Computed maximum atomic spin moments for crystals that contain manganese

Using revPBE in GPAW, we calculated the maximum atomic spin moments of 8 crystals that contain manganese, and the results are listed below. Before these calculations, the crystal structures were relaxed with PBEsol. The mean atomic mass is not a calculated result. It follows directly from the formula.

| crystal | max. spin moment of an atom (μB) | mean atomic mass (u) |
|---|---|---|
| MnO2 (P4_2/mnm) | 2.480 | 29 |
| MnN (I4/mmm) | 2.943 | 34 |
| Sc2MnS3 (Immm) | 3.854 | 40 |
| MnCoB (Fmmm) | 1.153 | 42 |
| MnCoNi2 (Pmmm) | 2.842 | 58 |
| MnNiAsBr (P3m1) | 3.359 | 67 |
| Ba3Mn2Se8 (R-3m) | 1.952 | 89 |
| Mg2Mn3AlTe8 (R-3m) | 3.624 | 90 |

At the top end of the maximum atomic spin moment range sits Sc2MnS3 with 3.854 μB, and at the bottom end sits MnCoB with 1.153 μB. Knowing the maximum atomic spin moment of a crystal in this set tells you little about its mean atomic mass.